A table of density and effective electron mass for crystals that contain oxygen

The density and effective electron mass of 12 crystals that contain oxygen were calculated with r2SCAN in VASP, and the results are collected in the following table.

```
crystal    structure  density (g/cm³)  electron mass (mₑ)
SiGeO4          Pnc2             5.42               0.344
NaAgCO3     P6_3/mmc             4.34               0.471
Zn5CdO6           Cm             5.89               0.159
BaSn2PbO6       Pmm2             8.06               0.253
SnSiO4          Imm2             2.76               0.705
Ca2SO           Pmma             2.89               0.571
GaAgO2          P3m1             7.49               0.253
Ca2ScTaO6      Fm-3m             5.17               0.564
Li7NbO6           R3             3.09               2.793
GaInO3          R-3c             7.16               0.202
BaGe2O5          P-1             6.05               0.332
K2SrC2O6        R-3m             2.89               0.686
```

Of all the crystals in the table, Li7NbO6 has the largest effective electron mass, 2.793 mₑ, and Zn5CdO6 the smallest, 0.159 mₑ. If we order the crystals by density, the effective electron mass mostly decreases along the list, so a higher density tends to come with a smaller effective electron mass. BaSn2PbO6 and Zn5CdO6 go against this tendency. BaSn2PbO6 has the higher density (8.06 g/cm³ against 5.89 g/cm³), yet its effective electron mass is larger: 0.253 mₑ against 0.159 mₑ.